Results for crystals that contain selenium: minimum direct gaps

The values of minimum direct gaps shown here for 6 crystals that contain selenium were obtained from calculations with PBEsol, run in Elk 10.4.9. The calculations start from structures that had previously been relaxed with rev-vdW-DF2. The mean atomic mass depends only on the formula of a crystal and is therefore not part of the calculated results.

```
crystal,mean atomic mass (u),minimum direct gap (eV)
HfSeS (P3m1),96.5,1.51
WMoSe4 (P-6m2),99.3,1.29
ZrSeS (P3m1),67.4,1.17
MoTeSe (Pm),100.8,0.83
WMoTe3Se (P3m1),123.6,0.71
MgSnSe2 (P4mm),75.2,0.48
```

No clear connection between minimum direct gap and mean atomic mass can be seen among these crystals.